Density, Fermi velocity and mean nearest-neighbour distance for a set of crystals that contain silicon

Here we collect calculated values of the density, Fermi velocity and mean nearest-neighbour distance for 8 crystals that contain silicon. Every value comes from PBE calculations run in GPAW.

```
crystal             density (g/cm³)  mean Fermi velocity (×10⁵ m/s)  mean nearest-neighbour distance (Å)
SiPb2 (fluorite)               8.19                             7.5                                 3.08
SiSb (rock salt)               5.52                            14.0                                 2.82
BaSi2 (P6/mmm)                 4.18                             5.4                                 2.78
TiRuSi2 (P4/mmm)               6.21                             4.4                                 2.66
TiTaSi2 (Pmm2)                 7.70                             4.8                                 2.61
GaSi (zinc blende)             3.50                             7.3                                 2.47
FeSi (NiAs type)               6.04                             3.7                                 2.37
BeCo2Si (Heusler)              6.63                             3.1                                 2.33
```

The mean nearest-neighbour distance ranges from 2.33 Å for BeCo2Si up to 3.08 Å for SiPb2. The Fermi velocity and the mean nearest-neighbour distance tend to rise together: a higher Fermi velocity mostly goes with a larger mean nearest-neighbour distance. Compare GaSi with TiRuSi2. The Fermi velocity is 7.3 ×10⁵ m/s for GaSi and 4.4 ×10⁵ m/s for TiRuSi2, so GaSi has the higher Fermi velocity, but its mean nearest-neighbour distance is smaller: 2.47 Å against 2.66 Å.